### Calculated density of states near the Fermi level and maximum atomic spin moment of copper-doped crystals

We have now completed PBEsol calculations in VASP for 11 copper-doped crystals, and the table below gives the resulting density of states near the Fermi level and maximum atomic spin moment for each of them.

\begin{tabular}{lrrrr}
\hline
crystal & crystal structure & defect & DOS within 0.4 eV of the Fermi level (states/eV per atom) & max. spin moment of an atom (μB) \\
\hline
Ni8Ge & I4/mmm & Cu-doped, cell of 27 atoms & 1.5 & 0.297 \\
Fe2Co3Ni3 & Pmmm & Cu-doped, cell of 32 atoms & 0.9 & 2.641 \\
FeNi & P4/mmm & Cu-doped, cell of 32 atoms & 0.8 & 2.639 \\
Al2CoAg & P4/mmm & Cu-doped, −3\% biaxial strain in the (001) plane, cell of 32 atoms & 0.4 & 0.380 \\
MnFeNi2 & Pmmm & Cu-doped, cell of 32 atoms & 1.0 & 2.964 \\
GaFe6Bi & P-6m2 & Cu-doped, cell of 24 atoms & 0.8 & 2.272 \\
LiCo2O4 & Imma & Cu-doped, cell of 28 atoms & 0.7 & 2.395 \\
MnFe3Ni2Pt2 & Pmmm & Cu-doped, cell of 32 atoms & 1.1 & 2.973 \\
Co3W & P6\_3/mmc & Cu-doped, cell of 24 atoms & 0.8 & 0.342 \\
Mn2CoIrGe2 & P-6m2 & Cu-doped, cell of 36 atoms & 0.7 & 2.800 \\
FeW3 & Fm-3m & Cu-doped, cell of 32 atoms & 0.7 & 1.850 \\
\hline
\end{tabular}

No consistent trend links the maximum atomic spin moment to the density of states near the Fermi level across these crystals.